Point defects in crystals that contain zinc: change in volume per atom and distance to the site's neighbours

Each row is one of 21 point defects in crystals that contain zinc. The columns give the change in volume per atom and distance to the site's neighbours. These were calculated in SevenNet with SevenNet-0+D3(BJ).

| crystal | crystal structure | defect | change in volume (%) | mean distance to neighbours (Å) |
|---|---|---|---|---|
| Zn2BeHg3S6 | Cm | 16.7% I | 7.458 | 2.93 |
| Zn4Hg2TeSe5 | P3m1 | 25% Tl | 1.242 | 2.83 |
| ZnCdTe2 | P-4m2 | 25% In, −2% biaxial strain in the (001) plane | 2.492 | 2.83 |
| Zn2SeS | P3m1 | I-doped, cell of 32 atoms | 1.690 | 2.67 |
| LiZnSb | half-Heusler | S-doped, cell of 24 atoms | −1.024 | 2.62 |
| Zn5CdTe5S | P3m1 | Cu-doped, cell of 48 atoms | −1.540 | 2.54 |
| ZnSe2 | Pa-3 | S-doped, cell of 24 atoms | −0.976 | 2.49 |
| ZnGa2Se4 | I-4 | 25% Ge, +3% biaxial strain in the (001) plane | 0.256 | 2.47 |
| ZnCdTeSe | P3m1 | As-doped, cell of 36 atoms | −1.167 | 2.45 |
| Cu2ZnSnSe4 | I-42m | Ga-doped, cell of 40 atoms | 1.241 | 2.44 |
| ZnCd5Se6 | R3 | Al-doped, cell of 24 atoms | −1.825 | 2.43 |
| ZnS | zinc blende | 12.5% Au | 1.704 | 2.41 |
| ZnCd2Se2S | Cm | 16.7% Cu | −0.605 | 2.40 |
| MgZn3O4 | P3m1 | Au-doped, cell of 32 atoms | 2.075 | 2.22 |
| MgZnCl4 | P-4m2 | Al-doped, cell of 24 atoms | −0.997 | 2.17 |
| Mg5ZnO6 | Cmmm | Cu-doped, cell of 48 atoms | 0.269 | 2.15 |
| MgZnGe2O6 | R3 | Au-doped, cell of 40 atoms | 1.799 | 2.08 |
| HfZn2O4 | spinel | N-doped, cell of 28 atoms | 0.335 | 2.05 |
| MgZn4O5 | R3m | 6.67% N | 0.534 | 2.00 |
| MgZn2O3 | I-4m2 | Cu-doped, cell of 30 atoms | −0.146 | 2.00 |
| ZnSiN2 | R3m | 25% C, −1.2% biaxial strain in the (0001) plane | 1.257 | 1.76 |

The distance to the site's neighbours is largest for Zn2BeHg3S6 with 16.7% I (2.93 Å) and smallest for ZnSiN2 with 25% C (1.76 Å). There is no clear link between the distance to the site's neighbours and the change in volume per atom here. Mean distance to the site's neighbours of the 6 crystals that contain oxygen: 2.08 Å. Mean distance to the site's neighbours of the others: 2.50 Å.